# Computed distance to the site's neighbours, maximum atomic spin moment and maximum gap near the Fermi level, cobalt-doped crystals

The table lists distance to the site's neighbours, maximum atomic spin moment and maximum gap near the Fermi level for 9 cobalt-doped crystals, calculated with PBEsol in the unnamed code.

| crystal | crystal structure | defect | mean distance to neighbours (Å) | max. spin moment of an atom (μB) | max. gap near the Fermi level (eV) |
|---|---|---|---|---|---|
| RuP4 | P-1 | Co-doped, cell of 30 atoms | 2.2973 | 0.556 | 0.340 |
| LiO | P6_3/mmc | Co-doped, cell of 72 atoms | 2.0240 | 1.718 | 0.590 |
| NaF | rock salt | Co-doped, cell of 32 atoms | 2.2539 | 1.874 | 4.535 |
| Mg2C | antifluorite | Co-doped, cell of 48 atoms | 2.2886 | 1.940 | 0.204 |
| ZnS | zinc blende | Co-doped, cell of 54 atoms | 2.2529 | 2.159 | 0.845 |
| CrBO3 | R-3c | Co-doped, cell of 40 atoms | 1.9392 | 2.406 | 0.614 |
| GaN | wurtzite | Co-doped, cell of 36 atoms | 1.9375 | 2.571 | 0.860 |
| LiAlO2 | P4_12_12 | Co-doped, cell of 32 atoms | 1.8525 | 2.645 | 1.415 |
| MgMnCr4Se8 | F-43m | Co-doped, cell of 28 atoms | 2.4033 | 4.089 | 0.242 |

The maximum gap near the Fermi level ranges from 0.204 eV for Co-doped Mg2C to 4.535 eV for Co-doped NaF. The maximum gap near the Fermi level tends to fall as the distance to the site's neighbours rises, with some exceptions. Not every pair follows this. For Co-doped NaF the distance to the site's neighbours is 2.2539 Å, for Co-doped CrBO3 it is 1.9392 Å, yet the maximum gap near the Fermi level of Co-doped NaF, at 4.535 eV, is larger than the 0.614 eV of Co-doped CrBO3.